For 15 films with (110) faces, the minimum direct gap and ionisation energy were calculated with HSE06@PBE in GPAW and collected in the table below. The crystal structures had been relaxed beforehand with PBE.

| crystal | crystal structure | film | minimum direct gap (eV) | ionisation energy (eV) |
|---|---|---|---|---|
| Na2Se(110) | antifluorite | 19.4 Å | 2.842 | 5.28 |
| InP(110) | – | 8 Å, P at the surface | 1.830 | 5.63 |
| SiC(110) | zinc blende | 15.5 Å, H-capped | 2.643 | 5.65 |
| GaP(110) | zinc blende | 11.7 Å | 2.492 | 5.76 |
| MgSnP2(110) | I-42d | 6.3 Å | 1.317 | 5.82 |
| CsTlBrCl(110) | P4mm | 3.4 Å | 4.121 | 5.87 |
| BP(110) | zinc blende | 11.3 Å | 2.000 | 5.99 |
| MgTe(110) | zinc blende | 9.2 Å | 3.302 | 6.34 |
| LiI(110) | rock salt | 17.0 Å | 4.677 | 6.54 |
| SrF2(110) | fluorite | 10.4 Å | 7.423 | 8.25 |
| CsKSnCl6(110) | F-43m | 11.2 Å | 3.954 | 8.27 |
| In2Ge2O7(110) | C2/m | 5.3 Å | 3.334 | 8.81 |
| CdF2(110) | fluorite | 7.7 Å | 5.052 | 9.19 |
| GeO2(110) | rutile | 6.3 Å | 3.356 | 9.45 |
| SiGeO4(110) | I4_1md | 8.7 Å | 4.607 | 9.80 |

SrF2(110) showed the largest minimum direct gap in the table (7.423 eV), while the smallest minimum direct gap, 1.317 eV, was found for MgSnP2(110). The table showed a tendency for crystals of larger minimum direct gap to have a higher ionisation energy. Compared with MgSnP2(110), Na2Se(110) had a larger minimum direct gap, 2.842 eV against 1.317 eV, but a lower ionisation energy, 5.28 eV against 5.82 eV, contrary to the tendency. With a minimum direct gap of 3.302 eV, MgTe(110) was close to GeO2(110) (3.356 eV), but its ionisation energy of 6.34 eV differed clearly from the 9.45 eV of GeO2(110).